**Table of substitution energy and density of states near the Fermi level for copper-doped crystals**

This table covers 8 copper-doped crystals. For each crystal it gives substitution energy and density of states near the Fermi level, as calculated with PBE in VASP 6.6.1.

| crystal | crystal structure | defect | substitution energy (eV) | DOS within 0.4 eV of the Fermi level (states/eV per atom) |
|---|---|---|---|---|
| AgInTe2 | R3m | Cu-doped, cell of 28 atoms | -0.016 | 0.219 |
| FeNi | Cmmm | Cu-doped, cell of 36 atoms | 0.245 | 0.905 |
| InAg | WC type | Cu-doped, cell of 36 atoms | 0.318 | 0.350 |
| PdSe | NiAs type | Cu-doped, cell of 36 atoms | 0.371 | 0.564 |
| GaCo | CsCl type | Cu-doped, cell of 32 atoms | 0.534 | 0.592 |
| NiSbS | P2_13 | Cu-doped, cell of 24 atoms | 0.668 | 0.419 |
| Mn3Ni3AsP2 | P-6 | Cu-doped, cell of 27 atoms | 1.135 | 0.700 |
| Co3Ni2Si10 | C2/m | Cu-doped, cell of 30 atoms | 1.612 | 0.209 |

The density of states near the Fermi level is highest for Cu-doped FeNi (0.905 states/eV per atom). It is lowest for Cu-doped Co3Ni2Si10 (0.209 states/eV per atom). Across this table, knowing the density of states near the Fermi level of a crystal says little about its substitution energy.